The table lists the ionisation energy, minimum direct gap and electron affinity of 18 films with (110) faces. All values were calculated with HSE06@PBE in GPAW 26.7.0. The crystal structures were relaxed beforehand with PBEsol.

```
crystal	crystal structure	film	ionisation energy (eV)	minimum direct gap (eV)	electron affinity (eV)
LiF(110)	rock salt	15.6 Å	8.99	8.1	0.9
CsBr(110)	CsCl type	9.0 Å	6.01	4.9	1.1
LiI(110)	rock salt	10.5 Å	6.28	4.5	1.8
K3Sb(110)	Fm-3m	11.9 Å	2.94	0.9	2.1
LiAgTe(110)	half-Heusler	4.6 Å	4.86	2.3	2.6
CsBrF(110)	I4/mmm	12.1 Å	6.60	3.9	2.7
BeTe(110)	–	12 Å, Te at the surface	5.59	2.9	3.2
LiAgCl2(110)	P4/mmm	5.3 Å	6.50	4.4	3.3
MgCdTe2(110)	I-42d	9.1 Å	6.03	2.7	3.3
GaAs(110)	zinc blende	4.0 Å	5.59	2.4	3.4
In2AsP(110)	–	8 Å, As at the surface	5.28	1.7	3.6
ZnSnP2(110)	I-42d	4.0 Å	5.83	2.2	4.0
SnS(110)	Pnma	9.4 Å	5.29	1.2	4.2
HgTe(110)	–	12 Å, Te at the surface	5.17	1.0	4.2
CdSe(110)	zinc blende	10.8 Å	6.21	2.0	4.2
BeSnP2(110)	–	10 Å, P at the surface	5.61	1.4	4.6
BN(110)	zinc blende	3.8 Å	7.17	2.1	5.2
GeO2(110)	rutile	15.7 Å	9.17	3.2	6.0
```

Across the table, the ionisation energy is highest for GeO2(110) and lowest for K3Sb(110). The two values are 9.17 eV and 2.94 eV. In most cases, a larger minimum direct gap goes with a higher ionisation energy. CsBr(110) runs against this tendency when compared with BN(110). Its minimum direct gap is larger, with 4.9 eV as opposed to 2.1 eV. Its ionisation energy, however, is lower, with 6.01 eV as opposed to 7.17 eV. A further exception is BeTe(110), which has a larger minimum direct gap than CdSe(110) (2.9 eV against 2.0 eV). Its ionisation energy, however, is lower, at 5.59 eV against 6.21 eV.